**Computed maximum shift of a host atom and outward shift of the neighbours of point defects in crystals that contain tin**

The table lists the maximum shift of a host atom and outward shift of the neighbours of 15 point defects in crystals that contain tin, which we calculate with PBEsol in VASP 6.6.1.

| crystal | crystal structure | defect | max. shift of a host atom (Å) | mean outward shift of neighbours (Å) |
|---|---|---|---|---|
| Hf4Si2GeSnO16 | P-4m2 | Si-on-Hf antisite (site 3 of 3), cell of 24 atoms | 0.26 | -0.03 |
| Al2SnPbO6 | R3 | Al-on-Pb antisite, cell of 40 atoms | 0.50 | -0.35 |
| Si3Sn | P3m1 | Si vacancy (next to 1 Si and 3 Sn), cell of 35 atoms | 0.45 | -0.37 |
| Nb3Sn | Pm-3n | Nb vacancy, cell of 31 atoms | 0.06 | 0.02 |
| Mg14SnSb | Amm2 | Sn-on-Mg antisite (site 1 of 7), cell of 32 atoms | 0.04 | 0.01 |
| SnTe2 | Fd-3m | Sn-on-Te antisite, cell of 24 atoms | 0.35 | 0.07 |
| Si5GeSnC5 | Cm | Si vacancy (site 5 of 5), cell of 35 atoms | 1.79 | 0.03 |
| Si11Sn | P-4m2 | Si vacancy (site 5 of 6), cell of 23 atoms | 1.11 | -0.15 |
| GeSnTe2 | P4/mmm | Sn vacancy, cell of 31 atoms | 0.07 | -0.04 |
| Ni3Sn | P6_3/mmc | Ni-on-Sn antisite, cell of 24 atoms | 0.08 | -0.07 |
| Sn4Te3S5 | Cm | S vacancy (site 2 of 4), cell of 23 atoms | 0.52 | 0.06 |
| Nb2SnC | P6_3/mmc | Nb vacancy, cell of 31 atoms | 0.11 | -0.03 |
| ZnSnAsP | P3m1 | Sn vacancy, cell of 35 atoms | 0.40 | -0.29 |
| BaSnO3 | cubic perovskite | Sn vacancy, cell of 39 atoms | 0.13 | 0.10 |
| Ti2SnPb3O9 | P4mm | Ti vacancy (site 2 of 2), cell of 29 atoms | 0.34 | 0.12 |

In this table the outward shift of the neighbours and the maximum shift of a host atom show no clear relation.